### Change in volume per atom and distance to the site's neighbours in a set of point defects in crystals that contain aluminium

To get a feel for how such data can be read, we start from a table of 10 point defects in crystals that contain aluminium. Their change in volume per atom and distance to the site's neighbours were calculated with r2SCAN+D3(BJ) in VASP.

| crystal | crystal structure | defect | change in volume (%) | mean distance to neighbours (Å) |
|---|---|---|---|---|
| AlInAs2 | P-3m1 | 25% Sn | 7.5 | 3.0859 |
| Al | P6_3/mmc | Pb-doped, +2% biaxial strain in the (0001) plane, cell of 36 atoms | 2.3 | 2.9663 |
| AlPS4 | I222 | 6.25% I | 5.6 | 2.7836 |
| Al2TeSe | P3m1 | Cd-doped, cell of 32 atoms | −0.5 | 2.6504 |
| Al5InAs6 | P-3m1 | Ge-doped, cell of 36 atoms | 0.2 | 2.6488 |
| AlGaIn2Te4 | P3m1 | Si-doped, cell of 32 atoms | −0.3 | 2.6467 |
| Rb2KAlF6 | Fm-3m | Na-doped, cell of 40 atoms | −2.9 | 2.3995 |
| AlSe | P-6m2 | P-doped, cell of 32 atoms | −1.2 | 2.3125 |
| Al2PN | R3m | O-doped, cell of 28 atoms | 1.0 | 2.1374 |
| AlBPN | P-6m2 | 25% Si | −9.6 | 1.7446 |

If we sort the table by change in volume per atom, AlInAs2 with 25% Sn comes out on top with 7.5 %, and AlBPN with 25% Si sits at the bottom with −9.6 %. There is a clear trend between the distance to the site's neighbours and the change in volume per atom. On the whole, the crystals with a larger distance to the site's neighbours also show a larger change in volume per atom. The comparison of Cd-doped Al2TeSe with O-doped Al2PN goes against the trend. Although Cd-doped Al2TeSe has the larger distance to the site's neighbours of the two, 2.6504 Å rather than 2.1374 Å, its change in volume per atom is smaller: −0.5 % against 1.0 %.